Minimum direct gap, volume per atom and formation energy results for crystals that contain lead

All values in this table were calculated with PBE, using SIESTA 5.4.2. It covers the minimum direct gap, volume per atom and formation energy of 9 crystals that contain lead.

```
crystal       structure  minimum direct gap (eV)  volume per atom (Å³)  formation energy (eV/atom)
HgPbTe2             R3m                     0.79                 42.62                      -0.221
ZnPbTeSe           P3m1                     1.15                 33.17                      -0.354
HgPb4SeS4            Cm                     1.12                 27.52                      -0.546
SnPbBi2O6           R-3                     1.58                 17.36                      -1.224
Cs2Pb2Br3Cl3      P-4m2                     1.97                 40.58                      -1.629
Sc2SnPbO6           R-3                     3.01                 14.82                      -2.386
ZrTiPb2O6        P4/mmm                     1.70                 13.62                      -2.409
HfTi2Pb3O9           Pm                     2.33                 13.65                      -2.527
BaHf2PbO6        P4/mmm                     3.46                 14.66                      -3.007
```

As a rule, where the formation energy was higher, the minimum direct gap was smaller. Against the tendency, ZnPbTeSe shows a higher formation energy than HgPb4SeS4 (-0.354 eV/atom vs. -0.546 eV/atom), while its minimum direct gap is larger (1.15 eV vs. 1.12 eV). The 5 crystals that contain oxygen had a mean formation energy of -2.311 eV/atom, the others one of -0.688 eV/atom. With PBE, calculated volumes were usually somewhat above measured ones, and densities correspondingly somewhat below.